Films with (110) faces: band gap, electron affinity and ionisation energy

Here are 11 films with (110) faces, each with its band gap, electron affinity and ionisation energy as calculated with optB88-vdW in SIESTA. The structures come from an earlier relaxation with PBE.

| crystal | crystal structure | film | band gap (eV) | electron affinity (eV) | ionisation energy (eV) |
|---|---|---|---|---|---|
| Ca3BN3(110) | P4/mmm | 10.1 Å | 0.9 | 1.76 | 2.662 |
| MgHfN2(110) | I-42d | 6.9 Å | 1.2 | 2.58 | 3.766 |
| SiGeO4(110) | C222_1 | 5.1 Å | 4.2 | 4.44 | 8.639 |
| LiGaS2(110) | I-42d | 4.0 Å | 3.1 | 3.36 | 6.503 |
| SiO2(110) | I-4 | 6.3 Å | 3.5 | 4.83 | 8.325 |
| ScAuGe(110) | half-Heusler | 4.4 Å | 0.4 | 3.68 | 4.084 |
| HgTe(110) | zinc blende | 4.7 Å | 1.6 | 3.74 | 5.299 |
| TiPtSi(110) | half-Heusler | 10.4 Å | 0.2 | 3.89 | 4.055 |
| YNbO4(110) | C2/c | 14.4 Å | 3.5 | 2.15 | 5.600 |
| SiC(110) | zinc blende | 9.3 Å, H-capped | 2.2 | 3.15 | 5.342 |
| In2AsP(110) | I-42d | 4.3 Å | 1.7 | 3.54 | 5.288 |

The ionisation energy mostly goes up with the band gap. The tendency does not hold for Ca3BN3(110) and TiPtSi(110). With 0.9 eV, Ca3BN3(110) has a larger band gap than TiPtSi(110) (0.2 eV), while its ionisation energy, 2.662 eV, is lower than that of TiPtSi(110) (4.055 eV).